# Table of density and mean nearest-neighbour distance for crystals of space group Cm that contain arsenic

For 17 crystals of space group Cm that contain arsenic, the density and mean nearest-neighbour distance were calculated with PET-OMAD-S using UPET 0.3.1. The results are given in the table. Unlike the other columns, the mean atomic mass was derived from the formula.

```
crystal        density (g/cm³)  mean nearest-neighbour distance (Å)  mean atomic mass (u)
GaB4As5                   5.36                                2.105                    49
Ga2In4As3N3               6.14                                2.206                    72
InB5Sb5As                 6.14                                2.252                    71
Al3InAsP3                 3.41                                2.397                    45
AlGa3As3P                 4.62                                2.405                    61
Al2Ga3InAs4P2             4.51                                2.412                    62
Al3GaAs3P                 3.80                                2.413                    51
Ga3In3AsP5                4.70                                2.415                    65
Al3InAs3P                 4.00                                2.427                    56
CdGeAs2                   5.40                                2.470                    84
NaLiAs2Se4                4.59                                2.471                    62
Al3In2Sb2As3              4.73                                2.542                    78
TaMoAs4                   9.32                                2.565                    96
Ga6Sb5As                  5.55                                2.582                    92
Ga2In4Sb3As3              5.61                                2.621                    99
GaIn4Sb3As2               5.65                                2.627                   104
K4AgAuSbAs                4.43                                2.981                    82
```

Of the crystals in the table, K4AgAuSbAs has the largest mean nearest-neighbour distance (2.981 Å) and GaB4As5 the smallest mean nearest-neighbour distance (2.105 Å). Crystals with a higher mean atomic mass tend to have a larger mean nearest-neighbour distance, although not without exception. Although the mean atomic mass of Ga2In4As3N3 (72 u) is higher than that of Al3InAs3P (56 u), the mean nearest-neighbour distance of Ga2In4As3N3 (2.206 Å) is smaller than that of Al3InAs3P (2.427 Å).